## A table of density of states near the Fermi level and mean nearest-neighbour distance for films that contain calcium

Below are calculated values of the density of states near the Fermi level and mean nearest-neighbour distance for 13 films that contain calcium, obtained with PBEsol in VASP.

| crystal | crystal structure | film | DOS within 0.2 eV of the Fermi level (states/eV per atom) | mean nearest-neighbour distance (Å) |
|---|---|---|---|---|
| CaCo2P2(100) | I4/mmm | 5.7 Å | 0.5 | 2.2803 |
| CaLaCd2(110) | – | 11 Å, Ca at the surface | 0.8 | 3.2163 |
| Ca2ZnHg(110) | – | 10 Å, Zn at the surface | 0.8 | 3.0802 |
| CaSb2(010) | Cmcm | 8.5 Å | 0.5 | 2.9781 |
| CaMgSi(11-20) | P-6m2 | 4.6 Å | 0.6 | 2.7674 |
| CaCdPb(10-10) | P-62m | 20.0 Å | 0.3 | 3.0648 |
| CaMgTa2N4(110) | – | 9 Å, Ca at the surface | 0.3 | 2.1152 |
| SrCaN(110) | P2/m | 6.3 Å | 0.4 | 2.3491 |
| CaGaN(100) | P4/nmm | 8.8 Å | 0.2 | 2.0042 |
| CaLa2ScCd4(110) | – | 11 Å, Sc at the surface | 1.1 | 3.1285 |
| Ca2Y(001) | – | 8 Å, Ca at the surface | 2.1 | 3.5152 |
| Ca2AgGe(010) | Amm2 | 3.9 Å | 0.6 | 2.7749 |
| CaSi2(10-11) | R-3m | 9.7 Å | 0.5 | 2.5758 |

The mean nearest-neighbour distance and the density of states near the Fermi level broadly rise together: a larger mean nearest-neighbour distance usually comes with a higher density of states near the Fermi level. CaCdPb(10-10) and CaCo2P2(100) run against this tendency. Although the mean nearest-neighbour distance of CaCdPb(10-10) is larger, 3.0648 Å as against 2.2803 Å, its density of states near the Fermi level (0.3 states/eV per atom) is lower than that of CaCo2P2(100) (0.5 states/eV per atom). The mean nearest-neighbour distance is largest for Ca2Y(001) (3.5152 Å) and smallest for CaGaN(100) (2.0042 Å).